We ran SevenNet-l3i5 calculations in SevenNet 0.13.0 for 9 point defects in crystals that contain sulfur. The table gives the resulting maximum shift of a host atom and defect formation energy for each of them.

```
crystal      crystal structure                                      defect  max. shift of a host atom (Å)  defect formation energy (eV)
ZnCd2SeS2                 P3m1            F interstitial, cell of 25 atoms                           0.20                        -2.213
CsCu4S3                 P4/mmm            O interstitial, cell of 33 atoms                           0.21                        -0.758
Ba2CuHgS4               P4/mmm                Cu vacancy, cell of 31 atoms                           0.06                         0.540
BeCdSeS                   Pmm2           Cu interstitial, cell of 33 atoms                           0.48                         0.901
MgCd2Te2S                I-4m2                Cd vacancy, cell of 29 atoms                           0.35                         1.861
Zn4TeSeS2                   Pm         Zn-on-Te antisite, cell of 32 atoms                           0.27                         2.396
LuS                  rock salt            B interstitial, cell of 33 atoms                           1.04                         2.446
Mg4TeSeS2                 P3m1                Te vacancy, cell of 31 atoms                           0.38                         2.581
Mg3Cd3Te2S4                 Pm  Mg vacancy (site 1 of 3), cell of 23 atoms                           0.48                         3.578
```

The defect formation energy spans from -2.213 eV for the F interstitial in ZnCd2SeS2 up to 3.578 eV for the Mg vacancy in Mg3Cd3Te2S4. The defect formation energy and the maximum shift of a host atom follow each other fairly well. A higher defect formation energy usually means a larger maximum shift of a host atom. An exception to this trend shows up with the Zn-on-Te antisite in Zn4TeSeS2 and the Cu interstitial in BeCdSeS. Although the Zn-on-Te antisite in Zn4TeSeS2 has the higher defect formation energy of the two (2.396 eV against 0.901 eV), its maximum shift of a host atom is smaller, at 0.27 Å against 0.48 Å. Splitting the table helps here: crystals that contain tellurium (4 of them) average 2.604 eV in defect formation energy, the remaining ones 0.183 eV.